For 11 films that contain selenium, the mean nearest-neighbour distance and surface energy were calculated with MACE-MPA-0 using MACE 0.3.16. The results are collected in the following table.

\begin{tabular}{lrrrr}
\hline
crystal & crystal structure & film & mean nearest-neighbour distance (Å) & surface energy (J/m²) \\
\hline
Bi2Sb2Te5Se(010) & Cm & 4.3 Å & 2.786 & 0.211 \\
SnPb2SeS2(11-20) & P3m1 & 6.4 Å & 2.689 & 0.355 \\
BiSeCl(010) & Pnma & 8.3 Å & 2.679 & 0.283 \\
HgSe(110) & zinc blende & 19.9 Å & 2.677 & 0.127 \\
MgPbSeS(11-20) & R3m & 8.0 Å & 2.580 & 0.265 \\
KNi2Se2(100) & I4/mmm & 7.7 Å & 2.518 & 0.183 \\
MgZnSeS(11-20) & R3m & 10.0 Å & 2.405 & 0.393 \\
ZnAg2SiSe4(100) & I-4 & 9.0 Å & 2.368 & 0.415 \\
Zn2SeS(11-20) & R3m & 5.8 Å & 2.342 & 0.378 \\
Co2GeSeS2(001) & P2\_1 & 5.5 Å & 2.250 & 0.641 \\
Fe2GeSeS2(010) & Pc & 11.2 Å & 2.210 & 0.929 \\
\hline
\end{tabular}

The highest surface energy in the table belongs to Fe2GeSeS2(010), at 0.929 J/m². The lowest belongs to HgSe(110), at 0.127 J/m². In most cases, a crystal with a higher surface energy has a smaller mean nearest-neighbour distance. The tendency does not hold for SnPb2SeS2(11-20) and KNi2Se2(100). Although the surface energy of SnPb2SeS2(11-20) is higher (0.355 J/m², compared with 0.183 J/m²), its mean nearest-neighbour distance of 2.689 Å is larger than the 2.518 Å of KNi2Se2(100). Another exception concerns Bi2Sb2Te5Se(010) and HgSe(110). Of the two, Bi2Sb2Te5Se(010) has the higher surface energy, 0.211 J/m² as opposed to 0.127 J/m². Its mean nearest-neighbour distance, however, is larger than that of HgSe(110), at 2.786 Å against 2.677 Å.